## Volume per atom and density of crystals that contain gallium from calculation

The table below collects the calculated volume per atom and density of 8 crystals that contain gallium, obtained with LDA in VASP 6.6.1. The mean atomic mass is given by the chemical formula alone and was not calculated.

```
crystal	mean atomic mass (u)	volume per atom (Å³)	density (g/cm³)
GaInAg2Te4 (I-42m)	114	30.5	6.2
AlGa3Sb4 (Pmm2)	90	28.0	5.4
Ga8As7P (P3m1)	70	21.7	5.3
TiGaNi (P-62m)	59	13.0	7.5
AlGa2InP4 (Cm)	51	21.0	4.0
GaP (NiAs type)	50	16.3	5.1
Ga2CuAgO4 (P3m1)	47	12.1	6.4
Al2Ga3P5 (Cm)	42	19.9	3.5
```

- In general, a larger volume per atom goes together with a higher mean atomic mass, though not in every case.
- One exception is Al2Ga3P5: its volume per atom is larger than that of TiGaNi (19.9 Å³ against 13.0 Å³), yet its mean atomic mass, 42 u, is lower than that of TiGaNi, 59 u.
- At the top of the range in volume per atom stands GaInAg2Te4 with 30.5 Å³, while Ga2CuAgO4, with 12.1 Å³, sits at the bottom.